Band gap, mean nearest-neighbour distance and density of crystals that contain lithium

The band gap, mean nearest-neighbour distance and density in this table come from BLYP calculations in SIESTA 5.4.2 and cover 13 crystals that contain lithium. Mean atomic masses are not from the calculations but from the formulas.

```
crystal                    band gap (eV)  mean atomic mass (u)  mean nearest-neighbour distance (Å)  density (g/cm³)
LiMg (CsCl type)                    0.00                    16                               2.9844            1.268
LiMgP (P4/nmm)                      1.82                    21                               2.5427            1.735
Li3PO4 (Pmn2_1)                     5.73                    14                               1.7276            2.336
Li3VO4 (Pmn2_1)                     3.84                    17                               1.8411            2.483
Ca3LiMgB3N6 (R-3m)                  2.05                    19                               1.7540            2.502
BaLi (CsCl type)                    0.00                    72                               3.7952            2.846
Li3Ag (Fm-3m)                       0.00                    32                               2.8013            3.157
LiNbO3 (cubic perovskite)           1.52                    30                               2.1609            3.861
NaLiNb2O6 (R3)                      3.04                    31                               1.9823            4.253
LiNbO3 (R3c)                        3.27                    30                               1.9483            4.333
Li3TaO4 (Pmn2_1)                    5.21                    33                               1.9314            4.534
Li2TaNbO6 (C2)                      3.64                    38                               1.9981            4.856
LiNb2AgO6 (R3)                      2.22                    40                               1.9863            5.269
```

Li3PO4 and Ca3LiMgB3N6 have nearly the same mean nearest-neighbour distance (1.7276 Å and 1.7540 Å), but clearly different band gaps (5.73 eV and 2.05 eV). Sorting by mean nearest-neighbour distance puts the crystals roughly, but not exactly, in order of falling band gap. Li2TaNbO6 does not fit the trend. Compared with Ca3LiMgB3N6, its mean nearest-neighbour distance is larger (1.9981 Å against 1.7540 Å), while its band gap is larger (3.64 eV against 2.05 eV).

These calculations say nothing about whether every crystal listed here can actually be made, and some are known only on paper.